The table gives minimum optical phonon frequency and bulk modulus for 7 crystals of four elements, calculated with PET-OMat-S in UPET.

| crystal | structure | min. optical phonon at Γ (cm⁻¹) | bulk modulus (GPa) |
|---|---|---|---|
| AlInSbN | R3m | 68.4 | 62 |
| TiAl4Ag2Mo | P4/mmm | 66.0 | 111 |
| CoCuAgSn | Pmm2 | 64.4 | 106 |
| In2NiAgAu | P3m1 | 55.6 | 85 |
| BaCa7Zn4S12 | Pm | 40.6 | 49 |
| MgZnCd2Se4 | Cm | 40.5 | 46 |
| Ge2SnPb2C | I-4m2 | 40.4 | 49 |

Minimum optical phonon frequency and bulk modulus tend to rise together in this table. An exception is AlInSbN. Its minimum optical phonon frequency, 68.4 cm⁻¹, is higher than that of CoCuAgSn, 64.4 cm⁻¹, but its bulk modulus, 62 GPa, is lower than the 106 GPa of CoCuAgSn. The bulk modulus is highest for TiAl4Ag2Mo and lowest for MgZnCd2Se4. Split by whether they contain silver, the crystals give mean bulk moduli of 101 GPa for the 3 that do and 52 GPa for the others.